This table gives the minimum optical phonon frequency, Young's modulus and elastic constant C11 of 8 crystals of three elements as calculated with SevenNet-0 in SevenNet.

| crystal | structure | min. optical phonon at Γ (cm⁻¹) | Young's modulus (GPa) | C11 (GPa) |
|---|---|---|---|---|
| Ni6Si2Ge | P-62m | 107.37 | 119.51 | 244 |
| ZrMoN2 | P-3m1 | 96.38 | 291.20 | 440 |
| Zr3NbO8 | R-3m | 91.96 | 232.27 | 328 |
| GaInAs2 | P-4m2 | 69.01 | 54.77 | 78 |
| InCo2Ni | I4/mmm | 64.40 | 82.78 | 169 |
| LiScTe2 | R3m | 40.97 | 17.02 | 28 |
| Ag3AsO3 | R3c | 38.57 | 51.57 | 85 |
| TaW3C2 | P6_3/mmc | -40.96 | 72.77 | 238 |

The highest Young's modulus in this set belongs to ZrMoN2 (291.20 GPa) and the lowest to LiScTe2 (17.02 GPa). As a rule, where the Young's modulus is higher, the elastic constant C11 is higher too. The tendency does not hold for GaInAs2 compared with Ag3AsO3. With 54.77 GPa its Young's modulus is higher than the 51.57 GPa of Ag3AsO3, while its elastic constant C11 of 78 GPa is lower than 85 GPa.

The phonon frequencies are listed in the table below, and any negative entry is to be read as an imaginary frequency. Where such an entry appears, the structure is not stable in the form given.